### Data brief: electronic permittivity and band gap of crystals that contain strontium

Below are electronic permittivity and band gap of 6 crystals that contain strontium. None of the values is measured. They were computed in VASP with PBEsol+D3(BJ). Before these calculations, each structure was relaxed with r2SCAN. The formula determines the mean atomic mass. No calculation was involved.

\begin{tabular}{lrrrr}
\hline
crystal & structure & electronic relative permittivity & band gap (eV) & mean atomic mass (u) \\
\hline
SrBi2O6 & P-31m & 4.3 & 1.3 & 66.8 \\
SrCa2As2 & P-3m1 & 7.4 & 1.5 & 63.5 \\
SrCl2 & fluorite & 3.0 & 5.1 & 52.8 \\
SrCl2 & Pnnm & 2.7 & 5.3 & 52.8 \\
Sr2SiGeO6 & Fm-3m & 4.3 & 1.3 & 37.2 \\
SrSiO3 & cubic perovskite & 4.0 & 2.9 & 32.7 \\
\hline
\end{tabular}

At the top of the electronic permittivity range is SrCa2As2, with 7.4. At the bottom is SrCl2 (Pnnm), with 2.7. The trend is negative. A higher electronic permittivity usually comes with a smaller band gap. Compare SrCa2As2 with SrBi2O6. The electronic permittivity of SrCa2As2 is higher, at 7.4 against 4.3. The band gap of SrCa2As2 is larger, at 1.5 eV against 1.3 eV. This breaks the trend.